Calculations with PET-OMat-S in UPET 0.3.1 provide the Poisson's ratio, transverse speed of sound and Young's modulus of 12 crystals of space group Pm, which are set out in the table below.

| crystal | Poisson's ratio | transverse speed of sound (km/s) | Young's modulus (GPa) |
|---|---|---|---|
| Cs3KAg2As2 | 0.310 | 1.1 | 14.9 |
| Cd4Te2SeS | 0.347 | 1.6 | 36.9 |
| Mg3Zn2Cd3Te8 | 0.326 | 1.7 | 37.1 |
| Pd3Pt2IrSi3 | 0.357 | 2.1 | 142.8 |
| Al2GaInSb3As | 0.264 | 2.4 | 67.3 |
| Ti3NiPd4Si8 | 0.370 | 2.6 | 110.4 |
| NiPt2IrSi4 | 0.307 | 2.7 | 213.3 |
| ZrTa3Si3Ge | 0.303 | 2.7 | 197.4 |
| ScZnAlSnN4 | 0.304 | 3.6 | 166.1 |
| Hf5WMo2N8 | 0.230 | 3.9 | 468.4 |
| TiV3Co4Si4 | 0.278 | 4.1 | 260.7 |
| Al3Ga3In2N8 | 0.258 | 4.2 | 231.3 |

Broadly speaking, the transverse speed of sound falls as the Poisson's ratio rises in this set, so that crystals with a higher Poisson's ratio mostly show a lower transverse speed of sound. An exception can be seen in Ti3NiPd4Si8 compared with Cs3KAg2As2, since Ti3NiPd4Si8 has a higher Poisson's ratio (0.370 as opposed to 0.310) but a higher transverse speed of sound (2.6 km/s as opposed to 1.1 km/s). The comparison of ScZnAlSnN4 with Al2GaInSb3As gives a further exception. Here the higher Poisson's ratio belongs to ScZnAlSnN4 (0.304, against 0.264 for Al2GaInSb3As), while the transverse speed of sound of ScZnAlSnN4, at 3.6 km/s, is higher than the 2.4 km/s found for Al2GaInSb3As. Cs3KAg2As2 and NiPt2IrSi4 share almost the same Poisson's ratio (0.310 as against 0.307), and yet the transverse speed of sound of Cs3KAg2As2, 1.1 km/s, stands clearly apart from the 2.7 km/s of NiPt2IrSi4.